Calculated band gaps for crystals that contain gallium

This brief covers 9 crystals that contain gallium. The band gaps in the table come from my HSEsol calculations in the unnamed code. Before these calculations, all structures were relaxed with PBEsol. The mean atomic mass needs no calculation. It is fixed by the formula.

| crystal | band gap (eV) | mean atomic mass (u) |
|---|---|---|
| Ga4In4Bi3SbAs4 (R3m) | 0.000 | 112 |
| Al2Ga3Sb5 (R3m) | 1.048 | 87 |
| GaTlTe2 (I4/mcm) | 0.611 | 132 |
| GaCuS2 (P3m1) | 0.000 | 49 |
| GaSb (zinc blende) | 0.763 | 96 |
| Sc2GaIn2N5 (Cm) | 2.787 | 46 |
| AlGa2SbAs2 (Imm2) | 1.174 | 73 |
| GaInBiAs (R3m) | 0.000 | 117 |
| Sc3GaO6 (R3) | 5.912 | 30 |

As a rule, the mean atomic mass is lower where the band gap is larger, with some exceptions. Compare GaSb with GaCuS2: GaSb has the larger band gap (0.763 eV versus 0.000 eV), but a mean atomic mass (96 u) that is higher than that of GaCuS2 (49 u).

I cannot tell from these calculations whether all the crystals listed can be made. Some of them exist only on paper.